The table below lists the Young's modulus and elastic constant C12 of 14 crystals that contain oxygen, calculated with PBEsol in VASP 6.6.1.

| crystal | structure | Young's modulus (GPa) | C12 (GPa) |
|---|---|---|---|
| Al3InO6 | R3 | 296.1 | 160 |
| AgBO2 | I-42d | 221.7 | 137 |
| Sr2NbAlO6 | P4/mmm | 282.3 | 97 |
| Sr2LuFeO6 | Fm-3m | 192.0 | 92 |
| Na2SnTeO6 | R-3 | 182.8 | 91 |
| NbNO5 | P4/nmm | 193.4 | 82 |
| Ba2TiO4 | I4/mmm | 151.8 | 78 |
| ScIn2Cu3O6 | P-3m1 | 109.0 | 76 |
| SnPbO3 | R-3 | 59.1 | 65 |
| Li2MoO4 | spinel | 97.9 | 54 |
| BeMoO4 | I-4 | 73.6 | 52 |
| Y2Sc2O | P4/mmm | 115.7 | 40 |
| Ba2CuIO2 | R-3m | 39.6 | 37 |
| Sr2NbSnO6 | P4/mmm | 201.6 | 34 |

There is a general tendency for the Young's modulus to be higher in crystals whose elastic constant C12 is higher. Comparing ScIn2Cu3O6 with Sr2NbSnO6 gives a counterexample. The elastic constant C12 is higher for ScIn2Cu3O6 (76 GPa against 34 GPa), while the Young's modulus is lower (109.0 GPa against 201.6 GPa).